For 9 crystals of three elements, we calculated the shear modulus and mean nearest-neighbour distance with PBEsol in Quantum ESPRESSO 7.5, and the results are listed in the table.

| crystal | structure | shear modulus (GPa) | mean nearest-neighbour distance (Å) |
|---|---|---|---|
| HfTaB4 | Pmmm | 241 | 2.008 |
| Sc4AlN5 | I4/mmm | 165 | 2.135 |
| VSiGe | I4mm | 127 | 2.577 |
| B4SbAs3 | P-43m | 113 | 2.108 |
| YHSe | P-6m2 | 71 | 2.432 |
| Sr3MgO4 | Pm-3m | 65 | 2.489 |
| AlCuAg | P3m1 | 40 | 2.594 |
| Al3InSb4 | P-43m | 27 | 2.689 |
| Ca4PdS6 | R-3c | 23 | 2.561 |

The mean nearest-neighbour distance runs from 2.008 Å for HfTaB4 up to 2.689 Å for Al3InSb4. As a rule, the crystals with a larger mean nearest-neighbour distance have a lower shear modulus, though the rule is not strict. VSiGe and YHSe run against this: VSiGe has the larger mean nearest-neighbour distance (2.577 Å against 2.432 Å), yet its shear modulus is higher (127 GPa against 71 GPa). The mean nearest-neighbour distance hardly differs between VSiGe (2.577 Å) and Ca4PdS6 (2.561 Å). The shear modulus, on the other hand, does: 127 GPa against 23 GPa.